# Crystals that contain tellurium: maximum zone-centre phonon frequency without LO shift, bulk modulus and minimum optical phonon frequency

Each row of the table is one of 7 crystals that contain tellurium, and the columns give its maximum zone-centre phonon frequency without LO shift, bulk modulus and minimum optical phonon frequency. The numbers were calculated in SevenNet with SevenNet-l3i5.

```
crystal             max. phonon at Γ, no LO shift (cm⁻¹)  bulk modulus (GPa)  min. optical phonon at Γ (cm⁻¹)
Gd2TeSe (R-3m)                                       165               59.68                            77.67
ZnCuTe2 (P3m1)                                       166               45.21                            30.18
MnCdTeSe (Cm)                                        190               42.22                            27.24
ZrCrAgTe4 (P2/m)                                     204               33.02                            25.17
CrNiTe2 (Imm2)                                       209               74.21                            54.96
MgZnTe2 (P3m1)                                       230               37.65                            40.14
Mg7Te2Se2S3 (Imm2)                                   342               42.82                            36.75
```

Gd2TeSe has the highest minimum optical phonon frequency in the table, at 77.67 cm⁻¹. The lowest minimum optical phonon frequency belongs to ZrCrAgTe4, at 25.17 cm⁻¹. Across the table, a higher bulk modulus tends to go with a higher minimum optical phonon frequency. Compare ZnCuTe2 with MgZnTe2. Although ZnCuTe2 has the higher bulk modulus (45.21 GPa, against 37.65 GPa), its minimum optical phonon frequency of 30.18 cm⁻¹ is lower than the 40.14 cm⁻¹ of MgZnTe2.

Whether all of these crystals can be made is not something these calculations show. A few of them exist only on paper.